**Calculated values of substitution energy and distance to the site's neighbours for tin-doped crystals**

Using MACE, we computed the substitution energy and distance to the site's neighbours of 12 tin-doped crystals at the MACE-MPA-0 level. The results are listed in the table.

```
crystal	crystal structure	defect	substitution energy (eV)	mean distance to neighbours (Å)
Bi2Sb2Te4SeS	–	Sn-doped, sheet, cell of 20 atoms	-0.2	3.1083
Bi3SbTe6	–	Sn-doped, sheet, cell of 20 atoms	0.1	3.1464
InN	zinc blende	Sn-doped, cell of 32 atoms	0.3	2.1139
AlGa	R-3m	Sn-doped, cell of 32 atoms	0.4	3.0047
AlGa2In3Sb6	P3m1	Sn-doped, cell of 36 atoms	0.5	2.8501
AlGa3Sb4	P-43m	Sn-doped, cell of 32 atoms	0.5	2.8441
Ga2AsN	R3m	Sn-doped, cell of 28 atoms	0.7	2.6413
GaInCu2O4	P-3m1	Sn-doped, cell of 32 atoms	0.7	2.1445
GaInO3	R-3	Sn-doped, cell of 40 atoms	0.7	2.1006
AlInP2	P-4m2	Sn-doped, cell of 32 atoms	1.4	2.5593
AlCo2Si2	P-3m1	Sn-doped, cell of 45 atoms	2.1	2.4786
SrSiO3	cubic perovskite	Sn-doped, cell of 40 atoms	3.1	2.0217
```

- For the majority of entries, a crystal whose substitution energy is higher than that of another has a smaller distance to the site's neighbours.
- For Sn-doped Ga2AsN and Sn-doped InN the trend is reversed: Sn-doped Ga2AsN has the higher substitution energy of the two (0.7 eV against 0.3 eV), while its distance to the site's neighbours is larger (2.6413 Å against 2.1139 Å).
- The largest distance to the site's neighbours in the table belongs to Sn-doped Bi3SbTe6 (3.1464 Å) and the smallest distance to the site's neighbours to Sn-doped SrSiO3 (2.0217 Å).

All defects considered are neutral, with energies given for atoms exchanged with the pure elements.